The volume per atom and density of 11 crystals of space group F-43m were calculated with MACE-MPA-0+D3(BJ), using MACE 0.3.16, and are collected in the table. The mean atomic mass is not a calculated result. It follows from the formula.

```
crystal,volume per atom (Å³),mean atomic mass (u),density (g/cm³)
SrLaTaZnO6,12.896,57,7.3
BaTaSbO6,14.245,60,6.9
BaSrHfTiO6,13.347,55,6.8
SrTaSbO6,13.790,54,6.5
BaNaZrBiO6,14.796,56,6.2
LaTiAlSnO6,11.472,43,6.2
CaTaSbO6,13.563,49,6.0
MgGa4CdO8,11.128,39,5.8
BaLiTiNbO6,12.699,38,5.0
CsRbSnBr6,34.735,91,4.3
HfGeO4,25.409,53,3.4
```

The largest volume per atom belongs to CsRbSnBr6 (34.735 Å³) and the smallest to MgGa4CdO8 (11.128 Å³). The volume per atom and the mean atomic mass tend to rise together. The tendency does not hold for HfGeO4 and SrLaTaZnO6. Although HfGeO4 has the larger volume per atom of the two (25.409 Å³, 12.896 Å³), its mean atomic mass of 53 u is lower than the 57 u of SrLaTaZnO6. In the series CaTaSbO6 13.563 Å³, SrTaSbO6 13.790 Å³, BaTaSbO6 14.245 Å³, only one element changes, going down a group, and the volume per atom rises at each step.